### Results for crystals that contain tin, mean nearest-neighbour distance, band gap and formation energy

Below are mean nearest-neighbour distance, band gap and formation energy for 9 crystals that contain tin. Every value comes from HSE06 calculations done in the unnamed code.

| crystal | structure | mean nearest-neighbour distance (Å) | band gap (eV) | formation energy (eV/atom) |
|---|---|---|---|---|
| CuAuPd4Sn2 | Pmmm | 2.78 | 0.0 | −0.483 |
| Sn2C | antifluorite | 2.72 | 0.0 | 1.575 |
| InAu2Sn | P-6m2 | 2.83 | 0.0 | −0.198 |
| Zn2Sn2SbP3 | C2 | 2.46 | 1.1 | −0.195 |
| CeSnO4 | P4/mmm | 2.24 | 2.1 | −2.408 |
| CeSnO4 | P4/nmm | 2.25 | 2.3 | −2.455 |
| Zr4Ti3SnO16 | Pmm2 | 2.02 | 3.5 | −3.128 |
| ZrSnO4 | Pmma | 2.07 | 3.6 | −2.612 |
| Li6Si2SnF18 | P3 | 1.81 | 8.7 | −3.130 |

Set side by side, mean nearest-neighbour distance and band gap mostly run against each other, a larger mean nearest-neighbour distance going with a smaller band gap. Not every pair follows the tendency. The mean nearest-neighbour distance of CeSnO4 (P4/nmm) is larger than that of CeSnO4 (P4/mmm) (2.25 Å versus 2.24 Å), while its band gap of 2.3 eV is larger than the 2.1 eV of CeSnO4 (P4/mmm).

Some of these crystals exist only on paper, and the calculations here do not show which of them can be made.